The table lists 8 crystals that contain zinc with their band gap, volume per atom, density and shortest interatomic distance. All values come from PBEsol calculations run in the unnamed plane-wave code.

\begin{tabular}{lrrrrr}
\hline
crystal & structure & band gap (eV) & volume per atom (Å³) & density (g/cm³) & shortest distance (Å) \\
\hline
ZnCu & CsCl type & 0.00 & 12.30 & 8.7 & 2.52 \\
ZnNi & CsCl type & 0.00 & 11.47 & 9.0 & 2.46 \\
Cu2ZnSnSe4 & I-4 & 0.00 & 22.65 & 5.8 & 2.38 \\
Cu2ZnSnS4 & I-4 & 0.11 & 19.41 & 4.7 & 2.27 \\
ZnSiP2 & chalcopyrite & 1.16 & 18.71 & 3.5 & 2.25 \\
ZnSnN2 & Pna2\_1 & 0.15 & 13.38 & 6.6 & 2.04 \\
ZnO & Pm-3n & 1.02 & 14.45 & 4.7 & 1.97 \\
ZnCo3C & Pm-3m & 0.00 & 10.00 & 8.4 & 1.84 \\
\hline
\end{tabular}

Now split the table. 3 crystals contain copper. Their mean band gap is 0.04 eV. The others average 0.47 eV. The band gap and the density tend to go opposite ways. A larger band gap usually comes with a lower density. There can be exceptions. Not every pair follows this. For ZnSnN2, the band gap is 0.15 eV, above the 0.00 eV of Cu2ZnSnSe4. But the density of ZnSnN2 is 6.6 g/cm³, which is higher than the 5.8 g/cm³ of Cu2ZnSnSe4.